Here are 17 crystals of 5 elements with their band gap, volume per atom and density. These values come from LDA calculations run in VASP.

| crystal | structure | band gap (eV) | volume per atom (Å³) | density (g/cm³) |
|---|---|---|---|---|
| Li4Fe4TeSe3S4 | P3m1 | 0.000 | 17.51 | 4.4 |
| Ta2Nb5WC2N6 | I4mm | 0.000 | 10.41 | 11.1 |
| BaSrZrSnO6 | Pmmm | 3.742 | 13.75 | 6.4 |
| BaSrZrHfO6 | Pmmm | 3.335 | 13.92 | 7.0 |
| SrCaZrTiO6 | I-4 | 2.876 | 12.05 | 5.0 |
| NbCr2Al2MoC2 | P3m1 | 0.000 | 12.06 | 6.4 |
| K2Li8TaNbO10 | P1 | 4.147 | 10.32 | 4.2 |
| Al2Ga2In4Sb5As3 | Pm | 0.000 | 28.58 | 5.4 |
| NaCaHfNbO6 | F-43m | 2.493 | 12.57 | 5.7 |
| Al2GaInB2Sb6 | C2 | 0.000 | 25.34 | 5.4 |
| BaSrZrSnO6 | F-43m | 4.473 | 13.75 | 6.4 |
| HfWSiGeO8 | P-1 | 0.000 | 9.98 | 8.2 |
| HfNbSiGeO8 | I-4m2 | 0.000 | 10.79 | 6.4 |
| Sn2Pb2TeSeS2 | P4/mmm | 0.000 | 26.77 | 7.2 |
| SrZrHfPbO6 | F-43m | 3.049 | 13.68 | 8.0 |
| TaReWAsP2 | Cm | 0.000 | 14.87 | 12.8 |
| Sc2AlGa2InN6 | C2 | 2.131 | 10.17 | 6.2 |

There is no clear trend linking volume per atom and band gap among the entries here. Compare Ta2Nb5WC2N6 and K2Li8TaNbO10. Their volume per atom is almost equal, 10.41 Å³ and 10.32 Å³, while the band gap is 0.000 eV for Ta2Nb5WC2N6 and 4.147 eV for K2Li8TaNbO10.